The table lists the maximum atomic spin moment and maximum zone-centre phonon frequency without LO shift of 11 crystals that contain arsenic, which we calculate with PBEsol in the unnamed code.

| crystal | max. spin moment of an atom (μB) | max. phonon at Γ, no LO shift (cm⁻¹) |
|---|---|---|
| CeNiAs (P6_3/mmc) | 0.59 | 272.80 |
| NiAsO4 (I4_1md) | 0.79 | 732.70 |
| LaMnAs (P4/nmm) | 1.28 | 278.15 |
| Mg3Fe3As4 (P-43m) | 1.34 | 305.99 |
| InNi2AsO6 (R3) | 1.38 | 633.48 |
| Co3As (Pm-3n) | 1.39 | 348.89 |
| VAlAsN (P3m1) | 1.50 | 598.96 |
| KMnCoAs2 (I-4m2) | 2.06 | 310.66 |
| Ba2Mn2As2O (P6_3/mmc) | 3.56 | 393.96 |
| MnInAsSe (R3m) | 4.28 | 224.55 |
| EuAl2GaAs (P3m1) | 6.67 | 292.95 |

EuAl2GaAs gives the largest maximum atomic spin moment, 6.67 μB. At the other end, CeNiAs gives 0.59 μB. The maximum zone-centre phonon frequency without LO shift does not follow the maximum atomic spin moment in any clear way across these crystals. Close values of the maximum atomic spin moment (1.38 μB for InNi2AsO6, 1.39 μB for Co3As) do not bring close values of the maximum zone-centre phonon frequency without LO shift, which are 633.48 cm⁻¹ and 348.89 cm⁻¹.